In the table that follows, each of 6 aluminium vacancies in crystals that contain bismuth is listed with its outward shift of the neighbours, maximum shift of a host atom and defect formation energy, as calculated in UPET with PET-OMat-S.

```
crystal     crystal structure                                                defect  mean outward shift of neighbours (Å)  max. shift of a host atom (Å)  defect formation energy (eV)
AlNi6Bi                P4/mmm                          Al vacancy, cell of 31 atoms                                   0.0                          0.104                          3.63
ScAl2BiO6                  R3            Al vacancy (site 2 of 2), cell of 39 atoms                                   0.2                          0.283                          9.27
AlWBi                    I4mm                          Al vacancy, cell of 26 atoms                                   0.0                          0.296                          0.97
Al3GaBiAs3                R3m  Al vacancy (next to 1 As and 3 Bi), cell of 31 atoms                                  -0.3                          0.345                          0.64
AlBiO3                    R3c                          Al vacancy, cell of 39 atoms                                   0.2                          0.433                          9.78
ScAlBi2O6                  R3                          Al vacancy, cell of 39 atoms                                   0.3                          0.466                          9.96
```

- If we order the crystals by defect formation energy, the outward shift of the neighbours mostly increases along the list, so a higher defect formation energy tends to come with a larger outward shift of the neighbours.
- The outward shift of the neighbours ranges from -0.3 Å for the Al vacancy in Al3GaBiAs3 up to 0.3 Å for the Al vacancy in ScAlBi2O6.
- Taking the 3 crystals that contain oxygen as one group, we find a mean outward shift of the neighbours of 0.2 Å, and for all other crystals -0.1 Å.

We treat the defects as neutral and take their energies for atoms exchanged with the pure elements.